Computed values of ionisation energy and minimum direct gap for films with (001) faces

This table holds calculated ionisation energy and minimum direct gap for 8 films with (001) faces. I ran the calculations in GPAW 26.7.0 at the r2SCAN level.

| crystal | crystal structure | film | ionisation energy (eV) | minimum direct gap (eV) |
|---|---|---|---|---|
| MgH2(001) | rutile | 9.0 Å | 5.7 | 4.75 |
| BaO2(001) | I4/mmm | 6.9 Å | 4.6 | 2.90 |
| MgO(001) | rock salt | 10.5 Å | 5.5 | 4.31 |
| SrS(001) | rock salt | 12.0 Å | 4.8 | 3.00 |
| PbTe(001) | rock salt | 19.3 Å | 4.8 | 1.29 |
| NaAgCl2(001) | – | 11 Å, Na at the surface | 5.0 | 3.70 |
| Al2Si2O7(001) | C2/c | 8.8 Å | 7.0 | 5.56 |
| C(001) | Ia-3 | 4.5 Å, H-capped | 4.0 | 3.27 |

No crystal here has a minimum direct gap above that of Al2Si2O7(001) (5.56 eV) or below that of PbTe(001) (1.29 eV). Crystals with a higher ionisation energy mostly have a larger minimum direct gap as well. I note PbTe(001) and C(001) as one departure from the rule. The ionisation energy of PbTe(001) (4.8 eV) is higher than that of C(001) (4.0 eV), and still its minimum direct gap, 1.29 eV, is smaller than 3.27 eV.